Minimum optical phonon frequency, maximum zone-centre phonon frequency without LO shift, formation energy and bulk modulus for a set of crystals that contain selenium

For 13 crystals that contain selenium I computed the minimum optical phonon frequency, maximum zone-centre phonon frequency without LO shift, formation energy and bulk modulus with PET-MAD-S 1.6 in UPET, and the results are collected in the table below.

| crystal | structure | min. optical phonon at Γ (cm⁻¹) | max. phonon at Γ, no LO shift (cm⁻¹) | formation energy (eV/atom) | bulk modulus (GPa) |
|---|---|---|---|---|---|
| Zn2HgSeS2 | Imm2 | 25.67 | 297.4 | -0.7106 | 64.0 |
| Zn5TeSe2S2 | R3m | 36.90 | 326.2 | -0.8349 | 62.2 |
| Ge3SeS2 | P-3m1 | -133.30 | 230.0 | -0.1554 | 57.1 |
| MgZnSe2 | P6_3mc | 37.92 | 334.7 | -1.1515 | 52.9 |
| Zn2Cd2TeSe3 | Pmm2 | 41.85 | 206.5 | -0.7393 | 50.1 |
| Hg2PbTeSe2 | Immm | -78.21 | 141.9 | -0.2550 | 49.1 |
| Mg6TeSe3S2 | Pm | 46.84 | 351.3 | -1.4532 | 48.2 |
| Cd6TeSe5 | Cm | 25.82 | 190.3 | -0.7264 | 45.4 |
| CdHg2Te2Se | P3m1 | 14.90 | 165.1 | -0.3398 | 40.3 |
| Cd3HgTe3Se | R3m | 19.30 | 167.5 | -0.5129 | 40.0 |
| ZrSnSe2S2 | Cm | 42.27 | 320.7 | -1.0495 | 39.6 |
| Mg5HgTe4Se2 | P3m1 | 19.12 | 313.8 | -1.0419 | 39.3 |
| Mg7Te5SeS | Cm | 39.93 | 329.7 | -1.1996 | 39.1 |

There is a general tendency for the formation energy to be lower where the maximum zone-centre phonon frequency without LO shift is higher, with some exceptions. The trend breaks for Ge3SeS2 relative to Cd3HgTe3Se, where a higher maximum zone-centre phonon frequency without LO shift (230.0 cm⁻¹ rather than 167.5 cm⁻¹) comes with a formation energy that is higher, namely -0.1554 eV/atom rather than -0.5129 eV/atom. Looking at the maximum zone-centre phonon frequency without LO shift, the extremes are Mg6TeSe3S2 at 351.3 cm⁻¹ and Hg2PbTeSe2 at 141.9 cm⁻¹.

The phonon frequencies are given with a sign convention in which imaginary values appear as negative numbers. If you see one, the structure is not stable in the form shown.